## Density of states near the Fermi level and maximum atomic spin moment for a set of point defects in crystals that contain iron

For 9 point defects in crystals that contain iron, the density of states near the Fermi level and maximum atomic spin moment were calculated with HSE06 using the unnamed code, and the results are collected in the following table.

| crystal | crystal structure | defect | DOS within 0.4 eV of the Fermi level (states/eV per atom) | max. spin moment of an atom (μB) |
|---|---|---|---|---|
| FeCo2Si | Heusler | Cu-doped, cell of 32 atoms | 0.214 | 3.3 |
| FeNi3 | Cu3Au type | Re-doped, cell of 32 atoms | 0.223 | 3.6 |
| FeGe2 | I4/mcm | Co-doped, cell of 24 atoms | 0.242 | 2.9 |
| FeCo | CsCl type | 12.5% Sc | 0.307 | 3.2 |
| Ga4FeCo3 | P4/mmm | 25% Al | 0.352 | 2.8 |
| AlFeCo2 | Heusler | Ir-doped, cell of 32 atoms | 0.375 | 3.2 |
| FePt3 | P4/mmm | Co-doped, cell of 32 atoms | 0.413 | 3.9 |
| FePd3 | Cu3Au type | 25% Ni | 0.493 | 3.8 |
| Fe | fcc | 6.25% Co | 0.568 | 3.2 |

Of all the entries, Fe with 6.25% Co reaches the highest density of states near the Fermi level and Cu-doped FeCo2Si the lowest density of states near the Fermi level, at 0.568 states/eV per atom and 0.214 states/eV per atom respectively. Within this set, the density of states near the Fermi level and the maximum atomic spin moment do not follow each other in any clear way.